Films that contain selenium: band gap and mean nearest-neighbour distance

For 13 films that contain selenium, we calculated the band gap and mean nearest-neighbour distance with PBEsol, using the unnamed code. The results are collected in the table below.

```
crystal           crystal structure                     film  band gap (eV)  mean nearest-neighbour distance (Å)
ThBiSe(100)                  P4/nmm                   10.8 Å          0.000                               3.0037
Pb3SeS2(010)                   Immm                    9.0 Å          0.787                               2.8900
CdSe(110)                 rock salt                    8.0 Å          0.000                               2.6526
MgSe(110)                 rock salt                   11.7 Å          1.172                               2.6151
Hg2TeSe(11-20)                 P3m1                    4.5 Å          1.502                               2.6027
Zn5Te4Se(11-20)                 R3m                    8.5 Å          1.761                               2.5285
Ti5Te2Se2(110)                 C2/m                    6.7 Å          0.000                               2.5277
ZnInAsSe(11-20)                 R3m                   12.5 Å          0.998                               2.4709
ZnHgSe2(100)                      –  11 Å, Se at the surface          0.850                               2.4503
SrAlGaSe4(101)               P4/nbm                    7.2 Å          1.938                               2.4379
Mg2CdSeS2(010)               Cmc2_1                    7.1 Å          2.488                               2.4160
ZnSe(11-20)                wurtzite                    4.0 Å          2.763                               2.3608
MgZn4Se4S(11-20)                R3m                    4.0 Å          2.510                               2.3436
```

The largest mean nearest-neighbour distance belongs to ThBiSe(100), at 3.0037 Å. The smallest belongs to MgZn4Se4S(11-20), at 2.3436 Å. As a rule, the band gap tends to be smaller where the mean nearest-neighbour distance is larger. Compare MgSe(110) and Ti5Te2Se2(110): MgSe(110) has a larger mean nearest-neighbour distance, 2.6151 Å against 2.5277 Å, and still its band gap of 1.172 eV is larger than the 0.000 eV of Ti5Te2Se2(110).